Calculated volume per atom and formation energy of crystals of space group P-3m1

The table below lists the volume per atom and formation energy of 13 crystals of space group P-3m1, calculated with LDA in CP2K 2026.2.

```
crystal	volume per atom (Å³)	formation energy (eV/atom)
AlGaAg2O4	11.18	-1.842
YSc5N6	11.37	-2.339
AlBN2	11.82	-0.740
Zr2CN	12.02	-1.466
Mo2TeS3	18.76	-0.818
Cd5HgSe6	22.00	-0.389
Cd5PbSe6	22.66	-0.465
GeSn3Se6S2	23.03	-0.303
Sn2Se3S	23.84	-0.355
MgMnTe2	24.48	-0.349
GePb2Se3	24.95	-0.399
ZrTeSe	26.34	-1.166
BiSe	28.28	-0.273
```

Crystals with a larger volume per atom tend to have a higher formation energy as well. The tendency does not hold for ZrTeSe and Cd5HgSe6. Although the volume per atom of ZrTeSe is larger (26.34 Å³, compared with 22.00 Å³), its formation energy of -1.166 eV/atom is lower than the -0.389 eV/atom of Cd5HgSe6. Taking the 3 crystals that contain nitrogen as a group gives a mean formation energy of -1.515 eV/atom, compared with -0.636 eV/atom for the rest of the table. With LDA, the calculated volumes are usually somewhat smaller than measured, and the densities therefore somewhat larger.